Computed outward shift of the neighbours, defect formation energy and maximum shift of a host atom for point defects in crystals that contain indium

The outward shift of the neighbours, defect formation energy and maximum shift of a host atom of 10 point defects in crystals that contain indium are listed in the table below. All values were calculated at the MACE-MPA-0 level with MACE.

```
crystal      crystal structure                                               defect  mean outward shift of neighbours (Å)  defect formation energy (eV)  max. shift of a host atom (Å)
Al3Ga2InP6                  Cm            P vacancy (site 1 of 6), cell of 35 atoms                                 -0.37                           1.9                           0.53
Sr2GaIn2Pb                P3m1                         Pb vacancy, cell of 23 atoms                                 -0.45                           0.9                           0.45
AlGa2InSb4                Pmm2                         Al vacancy, cell of 31 atoms                                 -0.25                           1.4                           0.28
AlInSbP                  P-4m2                   P-on-Sb antisite, cell of 32 atoms                                 -0.20                          -0.6                           0.22
AlInSbAs                   R3m                  Sb-on-Al antisite, cell of 28 atoms                                  0.21                           1.4                           0.22
GaInP2                   P-4m2                         In vacancy, cell of 31 atoms                                 -0.20                           2.4                           0.21
Sc3GaInN5                   Cm  N vacancy (next to 1 Ga and 5 Sc), cell of 29 atoms                                  0.08                           3.0                           0.17
Al2In2Sb3As               Pmm2    As-on-Sb antisite (site 1 of 2), cell of 32 atoms                                 -0.14                          -0.3                           0.15
AlGaInAs3                 Imm2                  In-on-Ga antisite, cell of 30 atoms                                  0.14                           0.3                           0.15
Sc2GaIn2N5                 R3m    Ga-on-In antisite (site 2 of 2), cell of 30 atoms                                 -0.11                          -0.4                           0.11
```

Of all entries, the P vacancy in Al3Ga2InP6 shows the largest maximum shift of a host atom (0.53 Å) and the Ga-on-In antisite in Sc2GaIn2N5 the smallest (0.11 Å). On the whole, crystals with a larger outward shift of the neighbours are found to have a smaller maximum shift of a host atom. An exception is found for the Sb-on-Al antisite in AlInSbAs and the As-on-Sb antisite in Al2In2Sb3As. The outward shift of the neighbours of the Sb-on-Al antisite in AlInSbAs is larger (0.21 Å against -0.14 Å), yet its maximum shift of a host atom is larger (0.22 Å against 0.15 Å). The energies reported for the defects, which are all neutral, correspond to the exchange of atoms with the pure elements.